For 15 crystals that contain magnesium, the volume per atom and band gap were computed with GPAW using PBEsol. The values are collected in the table below. The mean atomic mass is not a calculated result. It follows directly from the chemical formula.

```
crystal             mean atomic mass (u)  volume per atom (Å³)  band gap (eV)
Mg2CdSn (F-43m)                     69.9                 22.77            0.0
MgH2 (Imma)                          8.8                 16.62            2.9
BaMgCdTeO6 (F-43m)                  49.8                 12.54            0.2
LuMg3Sc2 (P-3m1)                    56.3                 23.30            0.0
Mg14SnSb (Amm2)                     36.3                 22.65            0.0
MgCu (P4mm)                         43.9                 15.58            0.0
LaMg4 (Fmmm)                        47.2                 26.87            0.0
MgCdB4H16 (Cmm2)                     8.9                  8.66            4.4
Mg2Ge (Pnma)                        40.4                 19.93            0.0
LuMgIn3Tl3 (P-4m2)                 144.6                 24.39            0.0
MgCd2S3 (P6_3mc)                    57.6                 23.95            1.6
MgZnPI (P3m1)                       61.9                 27.80            0.8
SrMgSi (P4/nmm)                     46.7                 25.21            0.0
MgCd2Hg3Se6 (P3m1)                 110.4                 28.22            0.0
MgCd3Se2S2 (Pm)                     72.9                 25.75            1.0
```

The volume per atom ranges from 8.66 Å³ for MgCdB4H16 to 28.22 Å³ for MgCd2Hg3Se6. Crystals with a higher mean atomic mass tend to have a larger volume per atom as well. Counter to this trend, the mean atomic mass of Mg2CdSn (69.9 u) is higher than that of LaMg4 (47.2 u), and yet the volume per atom of Mg2CdSn (22.77 Å³) is smaller than that of LaMg4 (26.87 Å³). Despite an almost equal mean atomic mass, 8.8 u for MgH2 and 8.9 u for MgCdB4H16, the two crystals show a distinctly different volume per atom: 16.62 Å³ and 8.66 Å³, respectively.

With PBEsol, calculated band gaps usually fall below the measured values.